# Films with (0001) faces that contain oxygen: calculated ionisation energy, minimum direct gap and electron affinity

In a series of GPAW 26.7.0 calculations with r2SCAN, the ionisation energy, minimum direct gap and electron affinity were determined for 7 films with (0001) faces that contain oxygen, and the table summarizes the outcome. Before these calculations, the crystal structures had been relaxed with PBEsol.

| crystal | crystal structure | film | ionisation energy (eV) | minimum direct gap (eV) | electron affinity (eV) |
|---|---|---|---|---|---|
| GeO2(0001) | P3_221 | 11.4 Å | 8.740 | 4.2 | 4.7 |
| SiO2(0001) | P3_221 | 5.4 Å | 8.588 | 4.3 | 4.4 |
| Ga2O3(0001) | R-3c | 9.0 Å | 7.302 | 3.7 | 3.7 |
| In2O3(0001) | R-3c | 9.7 Å | 6.805 | 1.9 | 4.9 |
| Lu2O3(0001) | P-3m1 | 11.4 Å | 6.727 | 4.4 | 2.4 |
| Y3GaO6(0001) | – | 10 Å, Ga at the surface | 6.681 | 4.5 | 2.2 |
| Al8In2O15(0001) | – | 11 Å, In at the surface | 4.691 | 2.5 | 2.2 |

The electron affinity and the ionisation energy broadly rise together: crystals whose electron affinity is larger usually also have a higher ionisation energy. An exception to the trend appears when In2O3(0001) is compared with SiO2(0001). The electron affinity of In2O3(0001), 4.9 eV, is larger than that of SiO2(0001), 4.4 eV, and still its ionisation energy is lower, 6.805 eV against 8.588 eV. Within the table, GeO2(0001) has the highest ionisation energy, at 8.740 eV, while Al8In2O15(0001) has the lowest, at 4.691 eV.